**Films that contain zinc: band gap, surface energy, mean nearest-neighbour distance and ionisation energy**

For 15 films that contain zinc, the table gives the band gap, surface energy, mean nearest-neighbour distance and ionisation energy as calculated in VASP 6.6.1 at the PBEsol level.

| crystal | crystal structure | film | band gap (eV) | surface energy (J/m²) | mean nearest-neighbour distance (Å) | ionisation energy (eV) |
|---|---|---|---|---|---|---|
| ZnCdTeSe(11-20) | P3m1 | 8.5 Å | 1.6 | 0.15 | 2.5217 | 5.47 |
| ZnBi(010) | Pbca | 7.9 Å | 0.2 | 0.16 | 2.7036 | 4.30 |
| Zn2AsI(11-20) | P3m1 | 4.2 Å | 2.7 | 0.22 | 2.4146 | 5.73 |
| ZnCdHgTe3(010) | Imm2 | 6.7 Å | 1.2 | 0.27 | 2.6950 | 5.05 |
| MgZn2Te3(11-20) | P3m1 | 4.4 Å | 2.5 | 0.28 | 2.5890 | 5.57 |
| Zn2Te3O8(001) | C2/c | 11.5 Å | 3.3 | 0.41 | 1.9137 | 5.85 |
| ZnSb(010) | Pbca | 7.7 Å | 0.5 | 0.44 | 2.5714 | 4.48 |
| MgZn3CdS5(11-20) | R3m | 7.8 Å | 2.4 | 0.45 | 2.3053 | 6.15 |
| ZnSiSbAs(11-20) | R3m | 8.2 Å | 0.3 | 0.63 | 2.3976 | 4.87 |
| LaZnAgAs2(11-20) | P3m1 | 4.3 Å | 1.0 | 0.71 | 2.5970 | 4.02 |
| ZnSi2SnO6(001) | C2/c | 7.7 Å | 2.8 | 0.77 | 1.6996 | 6.37 |
| Mg3ZnO4(110) | P4/mmm | 8.5 Å | 2.4 | 0.94 | 2.0969 | 4.83 |
| Mg4ZnO5(110) | I4/mmm | 8.5 Å | 2.6 | 0.96 | 2.0960 | 4.85 |
| LiZnN(110) | half-Heusler | 6.9 Å | 0.5 | 1.08 | 1.9819 | 2.90 |
| Mg2ZnO3(001) | C2/m | 5.7 Å | 2.0 | 1.41 | 1.9840 | 5.80 |

The ionisation energy is highest for ZnSi2SnO6(001), at 6.37 eV, and lowest for LiZnN(110), at 2.90 eV. The band gap and the ionisation energy tend to rise together: a larger band gap usually comes with a higher ionisation energy. Mg4ZnO5(110) and Mg2ZnO3(001) go against this tendency. Mg4ZnO5(110) has the larger band gap (2.6 eV against 2.0 eV), yet its ionisation energy is lower: 4.85 eV against 5.80 eV.